Below are 7 crystals of four elements. The columns give their densities of states near the Fermi level. These values come from vdW-DF-C09 calculations in SIESTA 5.4.2. Before these calculations, the structures had been relaxed with r2SCAN. The mean atomic mass is not a calculated result. It follows from the formula.

```
crystal              mean atomic mass (u)  DOS within 0.2 eV of the Fermi level (states/eV per atom)
TaNbRu3W (P4mm)                    126.82                                                       0.86
HfTaNbRu3 (P4mm)                   125.93                                                       0.86
BaCaPd4Sb4 (I4/mmm)                109.01                                                       0.37
TiTaNbRu3 (P4mm)                   104.16                                                       0.79
Sc4Sb2AsP (P2/m)                    66.16                                                       0.20
Rb2InCuCl6 (Fm-3m)                  56.20                                                       0.16
Mn2FeNiO6 (R3)                      32.04                                                       0.57
```

Split the table by whether the crystals contain ruthenium. The 3 that do have a mean density of states near the Fermi level of 0.84 states/eV per atom. The rest have 0.33 states/eV per atom. Crystals with a higher density of states near the Fermi level mostly have a higher mean atomic mass as well. This is a tendency, not a strict rule. Mn2FeNiO6 and Sc4Sb2AsP go against this tendency. Mn2FeNiO6 has the higher density of states near the Fermi level, 0.57 states/eV per atom against 0.20 states/eV per atom. Yet its mean atomic mass is lower, 32.04 u against 66.16 u.

Whether each of these crystals can be made remains open. Such calculations do not answer it. Some exist only on paper.